The table below lists the minimum direct gap and electron affinity of 14 single layers, all calculated with r2SCAN+D3(BJ) in the unnamed code.

```
crystal    minimum direct gap (eV)  electron affinity (eV)
ZrSeS                        1.015                   5.283
V2O5                         2.763                   6.661
SiS                          0.497                   4.663
Nb2S5                        1.077                   5.782
MgMn2O8                      2.104                   6.633
CdMoTeO6                     3.710                   4.686
TiGeTe6                      0.611                   4.347
MoSeS                        1.679                   4.124
SbSe2                        1.869                   3.887
Nb2Sn3S10                    0.371                   5.681
NaNbCl6                      2.620                   5.376
V2Pd3S8                      2.003                   5.159
Zr2HfSe6                     1.534                   5.068
FeSn2C6N6                    4.205                   1.522
```

Of all the crystals in the table, FeSn2C6N6 has the largest minimum direct gap at 4.205 eV, while Nb2Sn3S10 has the smallest minimum direct gap at 0.371 eV. For these crystals, the electron affinity and the minimum direct gap appear to vary independently of each other. With electron affinity values of 5.283 eV and 5.376 eV, ZrSeS and NaNbCl6 are hard to tell apart, but their minimum direct gap of 1.015 eV and 2.620 eV sets them clearly apart. The mean minimum direct gap is 1.107 eV among the 6 crystals that contain sulfur, compared with 2.427 eV among the rest.